Bulk modulus, formation energy and Young's modulus of crystals that contain iodine

For 6 crystals that contain iodine, the table gives bulk modulus, formation energy and Young's modulus as calculated with MACE-MPA-0+D3(BJ) in MACE.

| crystal | bulk modulus (GPa) | formation energy (eV/atom) | Young's modulus (GPa) |
|---|---|---|---|
| La3YI4O4 (I4mm) | 35.6 | −3.0942 | 63.71 |
| Bi2IBrO2 (P4mm) | 29.0 | −1.3791 | 54.43 |
| TlPbI3 (cubic perovskite) | 21.2 | −0.8102 | 15.88 |
| Mg2PbI6 (R3m) | 16.6 | −1.2385 | 23.18 |
| CaMg2I6 (C2/m) | 16.1 | −1.5892 | 22.73 |
| Be4I5Br3 (P1) | 10.2 | −0.9961 | 19.17 |

- As a rule, where the formation energy is higher, the Young's modulus is lower.
- Bi2IBrO2 and CaMg2I6 run against this: Bi2IBrO2 has the higher formation energy (−1.3791 eV/atom against −1.5892 eV/atom), yet its Young's modulus is higher (54.43 GPa against 22.73 GPa).
- The formation energy ranges from −3.0942 eV/atom for La3YI4O4 to −0.8102 eV/atom for TlPbI3.